# Table of surface energy and band gap for films that contain lithium

The table lists 13 films that contain lithium together with their surface energy and band gap, as calculated with PBE in SIESTA 5.4.2.

\begin{tabular}{lrrrr}
\hline
crystal & crystal structure & film & surface energy (J/m²) & band gap (eV) \\
\hline
LiAg3Cl4(100) & C2/m & 19.1 Å & 0.336 & 1.798 \\
LiCuS(11-20) & P6\_3/mmc & 7.8 Å & 0.490 & 2.307 \\
LiAg(110) & CsCl type & 11.2 Å & 0.733 & 0.000 \\
Li2PdO2(010) & Immm & 3.8 Å & 0.734 & 1.147 \\
Li3LaSbP(11-20) & P3m1 & 8.9 Å & 0.754 & 0.785 \\
Li2Au3Sn(010) & C2/m & 8.4 Å & 0.805 & 0.000 \\
LiCu2P2(100) & I4/mmm & 7.8 Å & 0.844 & 0.000 \\
LiAuSn(10-10) & P6\_3/mmc & 16.4 Å & 0.973 & 0.000 \\
CaLiAs(10-10) & P-62m & 12.4 Å & 1.005 & 1.055 \\
LiTaO3(11-20) & R3c & 5.1 Å & 1.047 & 3.816 \\
Li7Sn2(110) & Cmmm & 11.9 Å & 1.068 & 0.000 \\
LiNbO3(11-20) & R3c & 7.8 Å & 1.103 & 2.979 \\
LiGa2Ru(110) & Heusler & 6.4 Å & 1.121 & 0.000 \\
\hline
\end{tabular}

The 3 crystals that contain oxygen have a mean band gap of 2.647 eV, compared with 0.595 eV for the rest. Put side by side, the band gap and surface energy values show no clear pattern.